### Log entry: change in volume per atom, distance to the site's neighbours and density of states near the Fermi level of point defects in crystals that contain carbon

The table holds 14 point defects in crystals that contain carbon with their change in volume per atom, distance to the site's neighbours and density of states near the Fermi level, all calculated with PBEsol using VASP.

| crystal | crystal structure | defect | change in volume (%) | mean distance to neighbours (Å) | DOS within 0.4 eV of the Fermi level (states/eV per atom) |
|---|---|---|---|---|---|
| Nb2CS | P6_3/mmc | Te-doped, cell of 32 atoms | 2.330 | 2.75 | 0.448 |
| ZrNb3C4 | R-3m | 25% P | 10.408 | 2.61 | 0.408 |
| Hf4C3N | Pm-3m | Sn-doped, cell of 32 atoms | 0.583 | 2.32 | 0.205 |
| Ti3Ta5C4 | P3m1 | 16.7% Zr | 1.851 | 2.30 | 0.624 |
| Ti2Ta2NbC5 | R3m | 20% B | 1.732 | 2.26 | 0.304 |
| Zr2CN | R-3m | Ta-doped, cell of 28 atoms | -1.072 | 2.25 | 0.257 |
| ZrTaC2 | R-3m | Ti-doped, cell of 28 atoms | -0.462 | 2.22 | 0.273 |
| HfNb2CN2 | P-3m1 | B-doped, cell of 24 atoms | 0.778 | 2.22 | 0.346 |
| Ti3NbC4 | Pmmm | 12.5% B | 1.283 | 2.21 | 0.225 |
| Ti5C2N3 | I4/mmm | 20% Hf | 5.324 | 2.19 | 0.316 |
| MoSiC2 | P6_3mc | 6.25% P | 2.839 | 2.17 | 0.459 |
| Ti4CN3 | Pm-3m | 12.5% Nb | 1.658 | 2.16 | 0.367 |
| In2TeC | R3m | 12.5% Zn | -3.158 | 2.15 | 0.182 |
| Si2GeC | P3m1 | N-doped, cell of 36 atoms | 0.490 | 2.04 | 0.226 |

The change in volume per atom of ZrNb3C4 with 25% P, 10.408 %, is the largest change in volume per atom here, while that of In2TeC with 12.5% Zn, -3.158 %, is the smallest change in volume per atom. The change in volume per atom and the density of states near the Fermi level tend to rise together in this table, although a few rows break the pattern. Compare ZrNb3C4 with 25% P and Ti3Ta5C4 with 16.7% Zr. The change in volume per atom of ZrNb3C4 with 25% P is larger (10.408 % against 1.851 %), and still its density of states near the Fermi level is lower (0.408 states/eV per atom against 0.624 states/eV per atom). The same kind of break shows up for Sn-doped Hf4C3N and Ta-doped Zr2CN. With 0.583 %, Sn-doped Hf4C3N has a larger change in volume per atom than Ta-doped Zr2CN with -1.072 %, but Sn-doped Hf4C3N ends up with the lower density of states near the Fermi level, 0.205 states/eV per atom versus 0.257 states/eV per atom.